### Summary of computed ionisation energy and band gap for films with (010) faces

The following table contains the calculated ionisation energy and band gap for 6 films with (010) faces. All values were obtained with PW91 in PySCF. Before the properties were calculated, each structure had been relaxed at the PBEsol level.

| crystal | crystal structure | film | ionisation energy (eV) | band gap (eV) |
|---|---|---|---|---|
| TiGeO4(010) | Cmmm | 9.6 Å | 7.489 | 0.69 |
| AlIn2SbP2(010) | Imm2 | 8.5 Å | 4.737 | 0.60 |
| GeSnTeSe(010) | R3m | 4.2 Å | 4.824 | 0.85 |
| Al6Sb3As2P(010) | Cm | 18.7 Å | 4.755 | 0.48 |
| Al3AsP2(010) | Imm2 | 11.7 Å | 5.551 | 1.09 |
| InTe(010) | C2/m | 8.8 Å | 4.579 | 0.51 |

When the crystals were compared pairwise, the one with the larger band gap usually also had the higher ionisation energy. The trend was broken by AlIn2SbP2(010) and Al6Sb3As2P(010): although the band gap was larger for AlIn2SbP2(010) (0.60 eV) than for Al6Sb3As2P(010) (0.48 eV), the ionisation energy of AlIn2SbP2(010) was lower, at 4.737 eV against 4.755 eV.